## The density of states near the Fermi level, density and lattice parameter a of crystals of space group Imm2 that contain nitrogen as calculated

The table below lists the density of states near the Fermi level, density and lattice parameter a of 10 crystals of space group Imm2 that contain nitrogen, as I calculated them with PBE in VASP. Unlike the other columns, the mean atomic mass comes from the formula, not from the calculations.

```
crystal	DOS within 0.2 eV of the Fermi level (states/eV per atom)	density (g/cm³)	mean atomic mass (u)	a (Å)
Al2GaAs2N	0.027	4.3	47.9	3.792
AlIn2SbN2	0.234	5.8	67.7	3.410
ZrHfTi3N5	0.385	7.6	48.3	3.103
ZrHfCr3N5	0.298	8.0	49.6	3.110
TiMo3N2	0.399	8.4	60.6	4.245
Ti2WMoCN	0.809	8.8	66.9	4.197
ZrHfNb2VN5	0.485	8.8	57.7	3.127
Zr2TaNb2N5	0.404	9.1	61.9	3.174
ZrHfNb3N5	0.400	9.1	61.8	3.156
Hf2Nb3C2N3	0.416	10.2	70.2	3.177
```

- The density of states near the Fermi level ranges from 0.027 states/eV per atom for Al2GaAs2N to 0.809 states/eV per atom for Ti2WMoCN.
- As a rule, the density and the density of states near the Fermi level rise together in this table, though not in every case.
- I note Zr2TaNb2N5 and Ti2WMoCN as one departure from the rule. The density of Zr2TaNb2N5 (9.1 g/cm³) is higher than that of Ti2WMoCN (8.8 g/cm³), and still its density of states near the Fermi level, 0.404 states/eV per atom, is lower than 0.809 states/eV per atom.
- Separating out the 3 crystals that contain titanium gives a mean density of states near the Fermi level of 0.531 states/eV per atom for them and 0.323 states/eV per atom for the rest.